### A table of shear modulus and minimum optical phonon frequency for crystals that contain zirconium

I calculated the shear modulus and minimum optical phonon frequency of 20 crystals that contain zirconium with MACE-MPA-0, using MACE, and the values are collected below.

| crystal | structure | shear modulus (GPa) | min. optical phonon at Γ (cm⁻¹) |
|---|---|---|---|
| ZrSi5SnC5 | Cm | 69 | 73.40 |
| Zr3MoN4 | P-6m2 | 122 | 69.98 |
| Zr2MnCoSe2 | R3m | 32 | 79.40 |
| Zr3HfS8 | R-3m | 59 | 39.65 |
| Sr2ZrSnO6 | Fm-3m | 86 | −165.61 |
| ZrTi2MoSi4 | Pm | 88 | 120.69 |
| ZrGe5Sn4 | R3m | 9 | 17.85 |
| ZrHf2SnO8 | C2/m | 96 | 89.44 |
| BaSrZr2O6 | Fm-3m | 87 | −139.82 |
| ZrCo6Si3Ge3 | P-6m2 | 100 | 21.45 |
| ZrMo3N4 | P2/m | 153 | −106.82 |
| Ba3ZrNb2O9 | P4/mmm | 76 | 60.10 |
| ZrTa6SiC4 | P-6m2 | 75 | 38.02 |
| ZrHfTaO6 | P3m1 | 92 | 71.80 |
| ZrMnB2O6 | R-3 | 65 | 135.50 |
| ZrHfSiGe | Pm | 92 | 94.08 |
| ZrAl2PbO6 | P4/mmm | 111 | −225.96 |
| Zr5C2N3 | I4/mmm | 164 | 111.02 |
| ZrHfTi2Si4 | Pm | 95 | 118.23 |
| Zr6AlSiC4 | P-6m2 | 115 | 62.87 |

Knowing the minimum optical phonon frequency of a crystal here says little about its shear modulus. The minimum optical phonon frequency ranges from −225.96 cm⁻¹ for ZrAl2PbO6 to 135.50 cm⁻¹ for ZrMnB2O6. In the table, a negative phonon frequency stands for an imaginary one. Where one appears, the structure is not stable in this form. I cannot tell from calculations of this kind whether all of these crystals can be made, and some exist only on paper.